Computed values: formation energy and band gap of crystals that contain sulfur

This table holds calculated formation energy and band gap for 8 crystals that contain sulfur. The method was PBEsol, run in Quantum ESPRESSO 7.5. Unlike the other values, the mean atomic mass is simply worked out from the formula.

```
crystal,formation energy (eV/atom),band gap (eV),mean atomic mass (u)
FeSeS (P2/m),-0.5460,0.4,55.63
PdPtS2 (Pmm2),-0.4348,0.0,91.41
ZnCu2GeS4 (P1),-0.4842,0.3,49.17
NiPtS2 (P-3m1),-0.1859,0.0,79.47
Sn5Te2S3 (R-3m),-0.3808,0.0,94.49
Cu2SO (P2_1/m),-0.2949,0.0,43.79
ZrPtSn3S7 (I4mm),-0.4945,0.0,72.24
Hg2Pb3SeS4 (R3m),-0.3552,0.0,123.00
```

Compare the band gap with the formation energy. In most cases the crystal whose band gap is larger has the lower formation energy. ZnCu2GeS4 is an exception. Its band gap is larger than that of ZrPtSn3S7 (0.3 eV against 0.0 eV). Yet its formation energy is higher: −0.4842 eV/atom against −0.4945 eV/atom. The formation energy ranges from −0.5460 eV/atom for FeSeS to −0.1859 eV/atom for NiPtS2.